Density, lattice parameter b, mean nearest-neighbour distance and lattice parameter c across a set of crystals of space group P2_1/m that contain germanium

The table below lists the density, lattice parameter b, mean nearest-neighbour distance and lattice parameter c of 9 crystals of space group P2_1/m that contain germanium, all calculated with LDA in CP2K.

```
crystal,density (g/cm³),b (Å),mean nearest-neighbour distance (Å),c (Å)
Ge2SiN4,4.8,2.989,1.7601,7.83
Ge2SnN4,5.8,3.149,1.8394,8.24
Ge3P2N2,4.5,3.548,1.9706,8.87
Ti2Ni2SiGe,6.8,3.617,2.3689,6.94
GeSnO4,6.0,3.802,1.9032,9.67
SiGe,4.1,3.880,2.3510,7.76
SiGe3,4.8,3.901,2.3818,6.74
Ge3Sn,5.7,4.066,2.4827,7.13
SiGeSn2,5.3,4.218,2.4693,7.30
```

In these crystals, a larger lattice parameter c generally goes along with a smaller mean nearest-neighbour distance. A counterexample is provided by Ge3P2N2, whose lattice parameter c of 8.87 Å is larger than the 7.83 Å of Ge2SiN4, while its mean nearest-neighbour distance of 1.9706 Å is larger than that of Ge2SiN4, which is 1.7601 Å. A further exception is found in Ge3Sn and SiGe3. With 7.13 Å, Ge3Sn has a larger lattice parameter c than SiGe3, which has 6.74 Å, but the mean nearest-neighbour distance of Ge3Sn, 2.4827 Å, is larger than the 2.3818 Å of SiGe3. The lattice parameter c is nearly identical for Ge2SiN4 and SiGe, at 7.83 Å and 7.76 Å, but their mean nearest-neighbour distance differs markedly, being 1.7601 Å and 2.3510 Å respectively. The lattice parameter c ranges from 6.74 Å for SiGe3 to 9.67 Å for GeSnO4. Taking the 5 crystals that contain silicon as one group, their mean lattice parameter c comes to 7.31 Å, against 8.48 Å for all other crystals in the table.

With LDA, volumes are usually a little too small compared with measurement, and densities correspondingly a little too high.